What follows are the calculated formation energy and Poisson's ratio of 11 crystals that contain thallium. The method was PET-MAD-S 1.6, and the program was UPET. The calculations did not produce the mean atomic mass. It follows from the formula of each crystal.

```
crystal     structure  formation energy (eV/atom)  mean atomic mass (u)  Poisson's ratio
CsTiTlF6         P3m1                      -3.302                  55.5             0.30
CsTiTlCl6        P3m1                      -1.887                  66.4             0.27
CsTiTlBr6        P3m1                      -1.608                  96.1             0.31
RbTlTe           Pnma                      -0.845                 139.1             0.31
Li3TlTe2Se     P4/mmm                      -0.677                  79.9             0.29
TlGeI3           Cmcm                      -0.632                 131.5             0.29
Tl3AsSeS2          Cm                      -0.414                 118.7             0.33
AlGa3TlP5         R3m                      -0.396                  59.5             0.26
Li2AlTl       Heusler                      -0.144                  61.3             0.23
TlPt5Pb        P4/mmm                      -0.043                 198.1             0.38
Tl3S3N            R3m                       0.012                 103.3             0.34
```

Of all the crystals here, TlPt5Pb has the highest Poisson's ratio, at 0.38. Li2AlTl has the lowest, at 0.23. In most cases, the crystals with the higher Poisson's ratio also show the higher mean atomic mass. CsTiTlF6 and CsTiTlCl6 go against this tendency. CsTiTlF6 has the higher Poisson's ratio, 0.30 against 0.27. Yet its mean atomic mass is lower, 55.5 u against 66.4 u. CsTiTlBr6 and TlGeI3 likewise do not fit. The Poisson's ratio of CsTiTlBr6 (0.31) is higher than that of TlGeI3 (0.29). The mean atomic mass of CsTiTlBr6 (96.1 u) is nevertheless lower than that of TlGeI3 (131.5 u). Moving one element down its group yields the series CsTiTlF6 0.30, CsTiTlCl6 0.27, CsTiTlBr6 0.31. The Poisson's ratio changes direction somewhere along it.